Films with (101) faces, with calculated minimum direct gap, ionisation energy and electron affinity

The following 11 films with (101) faces were calculated with r2SCAN in VASP 6.6.1, and the table reports their minimum direct gap, ionisation energy and electron affinity. The geometries were taken from an earlier relaxation performed with PBEsol.

```
crystal         crystal structure                   film  minimum direct gap (eV)  ionisation energy (eV)  electron affinity (eV)
BaRu2As2(101)              I4/mmm                  3.9 Å                     0.22                     4.3                   4.178
LaBiSe2O(101)              P4/nmm                  7.9 Å                     0.27                     4.4                   4.101
InTe(101)                  I4/mcm                  8.1 Å                     0.70                     4.3                   4.000
BaZn2As2(101)              I4/mmm                  3.9 Å                     0.88                     4.1                   3.237
NaGaTe2(101)               I4/mcm                 15.5 Å                     1.07                     5.1                   4.193
InTlSe2(101)               I4/mcm                 10.4 Å                     1.73                     5.0                   3.437
Bi2SeO2(101)               I4/mmm                 11.1 Å                     1.85                     4.7                   2.992
Sc2BiBrO4(101)                  –  7 Å, O at the surface                     3.38                     5.6                   2.329
Zr4HfO10(101)                I4/m                  8.5 Å                     4.50                     6.6                   2.185
HfO2(101)                P4_2/nmc                  8.8 Å                     4.93                     7.1                   2.328
BaSrCl4(101)               P4/mmm                 12.3 Å                     5.83                     7.4                   1.605
```

Of all entries, BaSrCl4(101) shows the highest ionisation energy (7.4 eV). At the other end stands BaZn2As2(101), with 4.1 eV. There is a general tendency for the minimum direct gap to increase along with the ionisation energy, with some departures from it. The trend does not hold for LaBiSe2O(101) and BaZn2As2(101). Although the ionisation energy of LaBiSe2O(101) is higher (4.4 eV compared with 4.1 eV), its minimum direct gap of 0.27 eV is smaller than the 0.88 eV of BaZn2As2(101).